# Calculated estimated Vickers hardness and minimum direct gap for crystals that contain silicon

The table holds calculated estimated Vickers hardness and minimum direct gap. It covers 6 crystals that contain silicon. The calculations used PBEsol in VASP.

```json
[
  {"crystal": "SiC", "structure": "zinc blende", "estimated Vickers hardness (GPa)": 28, "minimum direct gap (eV)": 4.443},
  {"crystal": "SiGe5C6", "structure": "P31m", "estimated Vickers hardness (GPa)": 24, "minimum direct gap (eV)": 0.562},
  {"crystal": "Si3SnC4", "structure": "Pmm2", "estimated Vickers hardness (GPa)": 23, "minimum direct gap (eV)": 1.195},
  {"crystal": "Si4GeSn", "structure": "Imm2", "estimated Vickers hardness (GPa)": 8, "minimum direct gap (eV)": 0.217},
  {"crystal": "SiSn", "structure": "P-6m2", "estimated Vickers hardness (GPa)": 6, "minimum direct gap (eV)": 0.182},
  {"crystal": "Si4GeC5", "structure": "I-4", "estimated Vickers hardness (GPa)": 27, "minimum direct gap (eV)": 1.970}
]
```

There is a positive tendency. Where the estimated Vickers hardness is higher, the minimum direct gap is mostly larger too. Not every pair fits. For SiGe5C6 the estimated Vickers hardness is 24 GPa and the minimum direct gap is 0.562 eV. For Si3SnC4 they are 23 GPa and 1.195 eV. The minimum direct gap of SiGe5C6 is smaller, although its estimated Vickers hardness is higher.